### Point defects in crystals that contain carbon: substitution energy and density of states near the Fermi level

I calculated the substitution energy and density of states near the Fermi level for 12 point defects in crystals that contain carbon with PBEsol, using Quantum ESPRESSO, and list the results below.

```
crystal	crystal structure	defect	substitution energy (eV)	DOS within 0.4 eV of the Fermi level (states/eV per atom)
TiWCS	P-6m2	Ta-doped, cell of 32 atoms	-1.573	0.43
TaVC2	R-3m	Pb-doped, cell of 28 atoms	8.424	0.41
NbC	rock salt	V-doped, cell of 32 atoms	0.630	0.38
Hf2Ti2CN3	P4/mmm	S-doped, cell of 32 atoms	0.199	0.38
Nb2CN	P-3m1	Bi-doped, +2% biaxial strain in the (0001) plane, cell of 36 atoms	6.430	0.38
ZrNbCN	P4/mmm	B-doped, +3.6% biaxial strain in the (001) plane, cell of 32 atoms	-0.052	0.37
Zr2Ti2CN3	R-3m	H-doped, cell of 32 atoms	2.214	0.32
TaSiC2	R3m	As-doped, cell of 28 atoms	0.316	0.32
Hf2TiCN2	I4mm	W-doped, cell of 30 atoms	3.058	0.30
Al3InC3	P-6m2	P-doped, cell of 28 atoms	-1.675	0.24
MoSi3C4	P3m1	B-doped, cell of 32 atoms	1.576	0.24
Ge3C	P-4m2	Al-doped, cell of 32 atoms	-0.678	0.13
```

I see no clear relation between density of states near the Fermi level and substitution energy in this table. I find the largest value of density of states near the Fermi level for Ta-doped TiWCS, 0.43 states/eV per atom, and the smallest for Al-doped Ge3C, 0.13 states/eV per atom. The defect energies are for neutral defects, with atoms exchanged with the pure elements.